For each of 18 films with (110) faces, the file records the density of states near the Fermi level and net spin moment per atom as calculated with PBEsol using FLEUR. Geometry relaxation was done separately with PBE, and the resulting structures were used as they stood.

| crystal | crystal structure | film | DOS within 0.2 eV of the Fermi level (states/eV per atom) | net moment per atom (μB) |
|---|---|---|---|---|
| Al2CoCu(110) | P4/mmm | 8.2 Å | 0.52 | 0.082 |
| Al3Ga2Co5(110) | – | 10 Å, Ga at the surface | 0.61 | 0.000 |
| Nb3V2(110) | – | 12 Å, V at the surface | 1.44 | 0.541 |
| Co(110) | fcc | 7.5 Å | 1.12 | 1.698 |
| YZr2Cu3(110) | – | 7 Å, Zr at the surface | 1.46 | 0.000 |
| Fe2Ni(110) | I4/mmm | 8.8 Å | 1.04 | 2.017 |
| MnCo3(110) | Pmmm | 8.1 Å | 1.43 | 1.954 |
| Ti2TaN3(110) | – | 9 Å, Ta at the surface | 0.53 | 0.000 |
| Ni(110) | – | 9 Å, Ni at the surface | 1.92 | 0.683 |
| TiNb(110) | – | 9 Å, Ti at the surface | 1.81 | 0.413 |
| FeNi(110) | P4/mmm | 5.3 Å | 1.03 | 1.734 |
| MnGa(110) | P4/mmm | 13.4 Å | 0.63 | 1.381 |
| AlFe(110) | CsCl type | 10.2 Å | 1.03 | 0.637 |
| Nb3Mn2(110) | – | 12 Å, Mn at the surface | 1.23 | 1.391 |
| CoPt(110) | P4/mmm | 11.4 Å | 1.32 | 1.177 |
| MnNi(110) | CsCl type | 10.3 Å | 0.62 | 2.184 |
| Al2CoNi(110) | P4/mmm | 8.2 Å | 0.55 | 0.047 |
| Al3Co5Pt2(110) | – | 10 Å, Pt at the surface | 1.03 | 0.470 |

Nb3V2(110) and MnCo3(110) have nearly the same density of states near the Fermi level (1.44 states/eV per atom and 1.43 states/eV per atom) but clearly different values of net spin moment per atom (0.541 μB and 1.954 μB). Within this table, density of states near the Fermi level and net spin moment per atom show no clear relationship. Averaged over the 4 entries that contain manganese, the net spin moment per atom is 1.728 μB, compared with 0.678 μB for the rest.